### Films that contain lead, calculated electron affinity, minimum direct gap and ionisation energy

The table holds electron affinity, minimum direct gap and ionisation energy for 11 films that contain lead. The values come from HSE06@PBE calculations run in GPAW. The crystal structures were relaxed beforehand with PBE.

```
crystal          crystal structure    film  electron affinity (eV)  minimum direct gap (eV)  ionisation energy (eV)
SnPbSeS(11-20)                 R3m  10.7 Å                    3.80                    1.138                   4.762
Pb2TeS(110)                 P4/mmm   6.3 Å                    3.44                    1.337                   4.743
Si3Pb2C5(100)                   C2  11.2 Å                    2.96                    1.490                   4.351
Pb5SeS4(100)                  C2/m  12.3 Å                    3.67                    1.547                   5.218
Pb3TeSeS(11-20)               P3m1   8.9 Å                    3.44                    1.803                   5.162
MgBe2Pb2S5(100)               C2/m  19.3 Å                    4.76                    1.825                   5.775
SnPb2S3(110)                I4/mmm   6.0 Å                    2.75                    1.994                   4.743
Si5PbC6(10-10)                P31m   9.6 Å                    4.01                    2.755                   6.358
CdPbSeS(11-20)                 R3m   4.1 Å                    3.01                    3.034                   5.701
MoPbO4(001)                 I4_1/a  15.4 Å                    3.94                    4.223                   8.077
WPbO4(001)                  I4_1/a  12.2 Å                    3.60                    4.663                   8.225
```

Where the ionisation energy is higher, the minimum direct gap is mostly larger too. The tendency fails for Pb5SeS4(100) and SnPb2S3(110). Although Pb5SeS4(100) has the higher ionisation energy (5.218 eV against 4.743 eV), its minimum direct gap is smaller (1.547 eV against 1.994 eV). Averaged over the 7 crystals that contain sulfur, the ionisation energy is 5.158 eV. For the remaining crystals it is 6.753 eV.